### Crystals of space group P4/mmm that contain chlorine: transverse speed of sound, shear modulus and bulk modulus

This entry gives transverse speed of sound, shear modulus and bulk modulus for 8 crystals of space group P4/mmm that contain chlorine. The values come from PET-MAD-S 1.6 calculations in UPET 0.3.1.

```
crystal,transverse speed of sound (km/s),shear modulus (GPa),bulk modulus (GPa)
Li2ClF,3.657,29.5,43
NaLiCl2,2.985,19.0,31
Na2ClF,2.880,19.4,34
Li2BrCl,2.651,20.2,32
K2ClF,2.532,13.5,24
Rb2ClF,2.000,12.3,20
NaCuICl,1.865,15.0,35
CuAgCl2,1.014,5.4,53
```

Shear modulus ranges from 5.4 GPa for CuAgCl2 to 29.5 GPa for Li2ClF. The shear modulus follows the transverse speed of sound in most cases. A higher transverse speed of sound tends to mean a higher shear modulus. An example that breaks the trend is NaLiCl2, whose transverse speed of sound of 2.985 km/s is higher than the 2.651 km/s of Li2BrCl, but whose shear modulus of 19.0 GPa is lower than the 20.2 GPa of Li2BrCl.